The values of mean nearest-neighbour distance, maximum zone-centre phonon frequency without LO shift and minimum optical phonon frequency in this table are calculated, not measured. They come from PBE runs in VASP for 14 crystals of three elements.

```
crystal      structure  mean nearest-neighbour distance (Å)  max. phonon at Γ, no LO shift (cm⁻¹)  min. optical phonon at Γ (cm⁻¹)
NaLiSe    half-Heusler                                 2.81                                   235                              186
Hf5NbC6           C2/m                                 2.29                                   694                              133
HfVO4               Pc                                 1.91                                   718                              122
BaSrAl8           Cmmm                                 2.84                                   350                               64
Zn3CdO4             Cm                                 2.03                                   507                               64
MgHf2O5           Cmcm                                 2.02                                   725                               64
K4ZnP2            R-3m                                 2.85                                   395                               52
Ga2BiAs          P-4m2                                 2.60                                   197                               49
PdPtSi           P-62m                                 2.46                                   371                               48
Al4GaAs5           R3m                                 2.48                                   372                               47
AgInTe2          I-42d                                 2.82                                   154                               31
Sn2TeSe           R-3m                                 3.10                                   122                              -33
MgAuP            P-62m                                 2.60                                   304                              -81
BiAsO4            Cmcm                                 1.82                                   851                             -102
```

A larger mean nearest-neighbour distance usually goes with a lower maximum zone-centre phonon frequency without LO shift here. This is a tendency, not a strict rule. Compare K4ZnP2 with Ga2BiAs. The mean nearest-neighbour distance of K4ZnP2 is larger, at 2.85 Å versus 2.60 Å. Its maximum zone-centre phonon frequency without LO shift, at 395 cm⁻¹ versus 197 cm⁻¹, is higher all the same. Any phonon frequency below zero in the table is an imaginary frequency. Such a frequency shows that the structure is not stable as given.